## On the band gaps of crystals of space group Pm-3m

Calculations with HSEsol in VASP provide the band gaps of 10 crystals of space group Pm-3m, which are set out in the table below. Structural relaxation had been performed earlier with PBE, and the resulting crystal structures were used as they were. It should be kept in mind that the mean atomic mass is determined by the formula and is not an outcome of the calculations.

| crystal | mean atomic mass (u) | band gap (eV) |
|---|---|---|
| Ca3SiO | 32.86 | 0.4 |
| ZnBi3N | 141.27 | 0.0 |
| CdIr3N | 140.62 | 0.0 |
| Li4Br3Cl | 37.87 | 6.3 |
| Ca3SnO | 50.99 | 0.4 |
| Fe3RhN | 56.89 | 0.0 |
| Ca3GeO | 41.77 | 0.5 |
| Rb4Br3Cl | 77.13 | 5.4 |
| ZnIr3N | 131.21 | 0.0 |
| Ca3CO | 29.65 | 0.8 |

The series Ca3CO 0.8 eV, Ca3SiO 0.4 eV, Ca3GeO 0.5 eV, Ca3SnO 0.4 eV replaces one element by its heavier counterparts in the same group, but the band gap does not change monotonically along it. In most cases, a crystal whose band gap is larger than that of another has the lower mean atomic mass of the two, though some pairs depart from this pattern. An exception can be seen in Rb4Br3Cl compared with Ca3SiO, since Rb4Br3Cl has a larger band gap (5.4 eV as opposed to 0.4 eV) but a higher mean atomic mass (77.13 u as opposed to 32.86 u). Another case runs against the trend. Although the band gap of Li4Br3Cl is larger than that of Ca3CO (6.3 eV versus 0.8 eV), the mean atomic mass of Li4Br3Cl is higher, at 37.87 u compared with 29.65 u. The 4 crystals that contain nitrogen have a mean band gap of 0.0 eV, while the remaining ones have a mean of 2.3 eV.